# Poisson's ratio and formation energy in crystals of space group P-3m1, computed values

We ran PBEsol calculations in VASP for 12 crystals of space group P-3m1. The table shows the resulting Poisson's ratio and formation energy.

| crystal | Poisson's ratio | formation energy (eV/atom) |
|---|---|---|
| NiPd | 0.368 | 0.094 |
| HfMoC2 | 0.265 | −0.148 |
| PdPtTe2 | 0.415 | −0.310 |
| Pb3Te2Se | 0.254 | −0.423 |
| Sn3SeS2 | 0.266 | −0.451 |
| Y3In2Ag | 0.342 | −0.478 |
| BaCaLi2Bi2 | 0.182 | −0.874 |
| Sc3AuRh2 | 0.366 | −0.884 |
| GaAg2BiO4 | 0.394 | −0.904 |
| Ce2ZrS6 | 0.375 | −1.664 |
| Sr2CaSe3 | 0.235 | −2.054 |
| LuScGa2O6 | 0.309 | −2.846 |

Knowing the Poisson's ratio of a crystal in this table does not help you guess its formation energy. The Poisson's ratio spans from 0.182 for BaCaLi2Bi2 to 0.415 for PdPtTe2.